For 12 crystals of space group Pm, we collect here the transverse speed of sound and maximum zone-centre phonon frequency without LO shift as calculated with SevenNet-0 using SevenNet 0.13.0.

```
crystal	transverse speed of sound (km/s)	max. phonon at Γ, no LO shift (cm⁻¹)
Mg3Zn2CdTe6	1.61	261.83
Zn4Te2SeS	1.64	235.26
Co2Ni3Pd3Ge8	1.76	268.96
Ni6Pd2SiGe7	1.86	348.91
CoPtSiGe	1.97	368.54
Cd2SeSO8	2.07	1082.31
Zr3WSi2Ge2	2.15	347.47
Lu3InO6	2.38	613.80
La2LuAlO6	2.59	702.95
ZrHf2TiSi4	2.87	363.46
Al6Sb2AsP3	2.88	417.77
GdY3Al4O12	4.13	699.67
```

The maximum zone-centre phonon frequency without LO shift spans from 235.26 cm⁻¹ for Zn4Te2SeS up to 1082.31 cm⁻¹ for Cd2SeSO8. Broadly, crystals with a higher transverse speed of sound also tend to have a higher maximum zone-centre phonon frequency without LO shift.

Not every crystal follows this pattern. Compare ZrHf2TiSi4 and Cd2SeSO8, whose transverse speed of sound values are 2.87 km/s and 2.07 km/s, respectively. Although the transverse speed of sound of ZrHf2TiSi4 is higher, its maximum zone-centre phonon frequency without LO shift (363.46 cm⁻¹) is lower than that of Cd2SeSO8 (1082.31 cm⁻¹). Splitting the table helps here: the 4 crystals that contain oxygen average 774.68 cm⁻¹ in maximum zone-centre phonon frequency without LO shift, the remaining ones 326.52 cm⁻¹. It is worth keeping in mind that such calculations say nothing about whether every one of these crystals can be made. Some are known only on paper.